For 12 crystals of space group R3m that contain nitrogen, the lattice parameter a and density of states near the Fermi level were calculated at the PW91 level in SIESTA 5.4.2. The results are tabulated below. No calculation was needed for the mean atomic mass, which followed from the formula.

```
crystal     mean atomic mass (u)  a (Å)  DOS within 0.2 eV of the Fermi level (states/eV per atom)
TiVCN                      31.21   2.98                                                      0.433
Ti4VCN4                    31.04   3.00                                                      0.466
Ti4AlCN4                   28.65   3.01                                                      0.323
Ti4MoCN4                   35.55   3.02                                                      0.431
B2AsN                      27.64   3.05                                                      0.023
TiWCN                      64.43   3.06                                                      0.349
TiNbCN                     41.70   3.09                                                      0.358
TiTaCN                     63.71   3.10                                                      0.344
Zr2Hf3C2N3                 78.40   3.27                                                      0.238
B2SbN                      39.35   3.28                                                      0.185
GaInAsN                    68.37   3.76                                                      0.280
In5Sb4N                   107.51   4.51                                                      0.186
```

The density of states near the Fermi level was highest for Ti4VCN4 (0.466 states/eV per atom) and lowest for B2AsN (0.023 states/eV per atom). As a rule, where the lattice parameter a was larger, the density of states near the Fermi level was lower. Against the tendency, GaInAsN shows a larger lattice parameter a than B2AsN (3.76 Å vs. 3.05 Å), while its density of states near the Fermi level is higher (0.280 states/eV per atom vs. 0.023 states/eV per atom). Similar lattice parameter a did not mean similar density of states near the Fermi level here: B2AsN and TiWCN had 3.05 Å and 3.06 Å, but 0.023 states/eV per atom and 0.349 states/eV per atom. Of the entries, 7 contain titanium. Their mean density of states near the Fermi level was 0.386 states/eV per atom, against 0.182 states/eV per atom for the others.